Table of volume per atom, maximum atomic spin moment and formation energy for crystals that contain manganese

The table lists the volume per atom, maximum atomic spin moment and formation energy of 13 crystals that contain manganese, calculated with PBE in VASP 6.6.1. The mean atomic mass requires no calculation beyond the formula itself.

| crystal | structure | volume per atom (Å³) | max. spin moment of an atom (μB) | formation energy (eV/atom) | mean atomic mass (u) |
|---|---|---|---|---|---|
| TiMnB3C | Pbam | 8.1 | 0.0 | -0.41 | 24.5 |
| Ta2MnB2 | P4/mbm | 11.3 | 0.6 | -0.69 | 87.7 |
| V4Mn3Fe5 | P6_3/mmc | 11.7 | 1.1 | -0.07 | 54.0 |
| Lu2Mn3Co4 | R-3m | 14.0 | 1.5 | -0.07 | 83.4 |
| Mn5Ga3B | P6_3/mcm | 12.4 | 2.5 | -0.12 | 55.0 |
| Mg2MnB6 | C2/m | 8.9 | 2.7 | -0.15 | 18.7 |
| MgMn4Ge | Pmc2_1 | 13.8 | 2.9 | 0.13 | 52.8 |
| MnFeCo9Pt | P3m1 | 11.6 | 3.0 | 0.03 | 69.7 |
| MnFe2Co4Ni5 | Pmm2 | 11.2 | 3.1 | -0.04 | 58.0 |
| MnNi3Ge2 | Pnma | 12.7 | 3.1 | -0.25 | 62.7 |
| Mn2AuGe | P4/mmm | 15.7 | 3.6 | 0.05 | 94.9 |
| BaMnSb | Pnma | 28.6 | 3.8 | -0.34 | 104.7 |
| MnCuHg2 | P4/mmm | 17.6 | 3.8 | 0.25 | 129.9 |

Where the maximum atomic spin moment is larger, the volume per atom is usually larger too. Compare MnFe2Co4Ni5 and Lu2Mn3Co4: the maximum atomic spin moment is 3.1 μB for MnFe2Co4Ni5 and 1.5 μB for Lu2Mn3Co4, yet the volume per atom of MnFe2Co4Ni5, 11.2 Å³, is smaller than that of Lu2Mn3Co4, 14.0 Å³. The mean maximum atomic spin moment is 1.4 μB among the 4 crystals that contain boron and 2.9 μB among the others.